## How crystals of space group P3m1 compare: band gaps

Here are 15 crystals of space group P3m1 with their band gaps. None of these numbers were measured. They come from HSE06@PBE calculations run in GPAW. Before these calculations, the structures had been relaxed with rev-vdW-DF2. No calculation went into the mean atomic mass. The formula determines it.

```
crystal	mean atomic mass (u)	band gap (eV)
Ba3SnI8	128.83	2.3
Ag2PbAsI	124.95	1.0
WMoTeSeS2	91.75	1.0
GeBi2Sb2S7	79.88	0.9
Zn2GeTe3	97.70	1.3
PtAsF	96.33	0.9
PbAs2Se5C	84.88	0.3
Zn2SnTe3	105.38	1.1
Ag2PbPI	116.16	1.3
Ag2PbBiI	151.76	0.6
Ag2PbSbI	134.32	0.9
W3MoTe3Se5	118.76	1.1
AlBN2	16.45	2.0
ZrSO	46.43	2.9
BAs	42.87	0.9
```

There is no obvious pattern between the mean atomic mass and the band gap in these data. At the top for band gap stands ZrSO, with 2.9 eV. At the bottom stands PbAs2Se5C, with 0.3 eV.